## Calculated effective hole mass, effective electron mass, maximum zone-centre phonon frequency without LO shift and band gap for crystals that contain lithium

The numbers below are calculated, not measured: effective hole mass, effective electron mass, maximum zone-centre phonon frequency without LO shift and band gap for 8 crystals that contain lithium, obtained with PBEsol in VASP 6.6.1.

```json
[
  {"crystal": "LiHF2 (R-3m)", "hole mass (mₑ)": 4.013, "electron mass (mₑ)": 0.7, "max. phonon at Γ, no LO shift (cm⁻¹)": 1774, "band gap (eV)": 8.120},
  {"crystal": "LiAlF4 (Cmmm)", "hole mass (mₑ)": 3.204, "electron mass (mₑ)": 0.6, "max. phonon at Γ, no LO shift (cm⁻¹)": 687, "band gap (eV)": 7.463},
  {"crystal": "Li2SO4 (Cmcm)", "hole mass (mₑ)": 2.243, "electron mass (mₑ)": 0.7, "max. phonon at Γ, no LO shift (cm⁻¹)": 1154, "band gap (eV)": 6.149},
  {"crystal": "NaLiAl2O4 (C222_1)", "hole mass (mₑ)": 2.696, "electron mass (mₑ)": 0.5, "max. phonon at Γ, no LO shift (cm⁻¹)": 864, "band gap (eV)": 4.055},
  {"crystal": "NaLi3H8N4 (C2)", "hole mass (mₑ)": 2.850, "electron mass (mₑ)": 0.5, "max. phonon at Γ, no LO shift (cm⁻¹)": 3381, "band gap (eV)": 2.619},
  {"crystal": "Li2PtCl6 (Fm-3m)", "hole mass (mₑ)": 1.968, "electron mass (mₑ)": 0.5, "max. phonon at Γ, no LO shift (cm⁻¹)": 366, "band gap (eV)": 1.488},
  {"crystal": "LiTlI2 (P4/mmm)", "hole mass (mₑ)": 0.486, "electron mass (mₑ)": 0.5, "max. phonon at Γ, no LO shift (cm⁻¹)": 148, "band gap (eV)": 1.465},
  {"crystal": "Li5SbO (F-43m)", "hole mass (mₑ)": 0.261, "electron mass (mₑ)": 0.1, "max. phonon at Γ, no LO shift (cm⁻¹)": 821, "band gap (eV)": 0.830}
]
```

In this set, LiHF2 has the largest effective hole mass, 4.013 mₑ, and Li5SbO the smallest, 0.261 mₑ. As a rough rule, crystals with a larger band gap here also tend to have a larger effective hole mass, though not in every case. Compare Li2SO4 with NaLi3H8N4. Although Li2SO4 has the larger band gap, 6.149 eV against 2.619 eV, its effective hole mass of 2.243 mₑ is smaller than that of NaLi3H8N4, 2.850 mₑ.